## Results for crystals of three elements, minimum direct gaps

This log entry collects the minimum direct gaps of 9 crystals of three elements, calculated at the HSE06@PBE level in GPAW. The geometries used here come from an earlier relaxation with PBEsol. Unlike the other columns, the mean atomic mass was not obtained from the calculations. It follows from the formula.

\begin{tabular}{lrr}
\hline
crystal & mean atomic mass (u) & minimum direct gap (eV) \\
\hline
CsGeBr3 (cubic perovskite) & 89 & 0.779 \\
Pb2TeSe5 (C2/c) & 117 & 0.899 \\
Al3GaSb4 (P-43m) & 80 & 1.279 \\
K4SnTe4 (P-43m) & 87 & 1.569 \\
Zn4Te3Se (Pm) & 90 & 1.717 \\
Al4SbAs3 (Cm) & 57 & 1.774 \\
Ga4AsP3 (P-43m) & 56 & 1.903 \\
GaBiO3 (C2/m) & 65 & 3.089 \\
CsInCl4 (P4\_2/nmc) & 65 & 5.242 \\
\hline
\end{tabular}

At the top of the range sits CsInCl4, with a minimum direct gap of 5.242 eV. CsGeBr3 is at the bottom with 0.779 eV. On the whole, minimum direct gap and mean atomic mass move in opposite directions. Where the minimum direct gap is larger, the mean atomic mass is mostly lower. Compared with Al3GaSb4, Zn4Te3Se has a larger minimum direct gap, 1.717 eV against 1.279 eV, and nevertheless a higher mean atomic mass, 90 u against 80 u.